Point defects in crystals that contain oxygen and their calculated gap between filled and empty levels, distance to the site's neighbours, maximum atomic spin moment and change in volume per atom

Gathered in the table are 8 point defects in crystals that contain oxygen, together with their gap between filled and empty levels, distance to the site's neighbours, maximum atomic spin moment and change in volume per atom as calculated with the unnamed plane-wave code using r2SCAN.

```
crystal,crystal structure,defect,gap between filled and empty levels (eV),mean distance to neighbours (Å),max. spin moment of an atom (μB),change in volume (%)
HfO2,P4_2/nmc,6.25% W,2.0,2.02,1.118,-0.698
In2O3,R-3c,25% Cu,0.9,2.03,1.017,-6.812
MoO3,P2_1/c,"P-doped, cell of 32 atoms",0.8,1.54,0.513,0.006
TiO2,Pbcn,25% Ga,0.4,1.98,0.415,0.753
Ga3InCu4O8,P2/m,12.5% Pd,0.3,2.00,0.339,0.622
SiGeO4,C2,12.5% Al,0.1,1.73,0.235,1.639
Ta2O5,Cmmm,"Pd-doped, cell of 28 atoms",0.0,1.96,0.282,-0.564
GaInCu2O4,Pmma,"Hg-doped, cell of 32 atoms",0.0,2.30,0.115,4.150
```

In most of these crystals a larger gap between filled and empty levels is matched by a larger maximum atomic spin moment, although this holds as a tendency rather than a rule. A counterexample is provided by SiGeO4 with 12.5% Al, whose gap between filled and empty levels is larger than that of Pd-doped Ta2O5 (0.1 eV against 0.0 eV) while its maximum atomic spin moment is smaller (0.235 μB against 0.282 μB).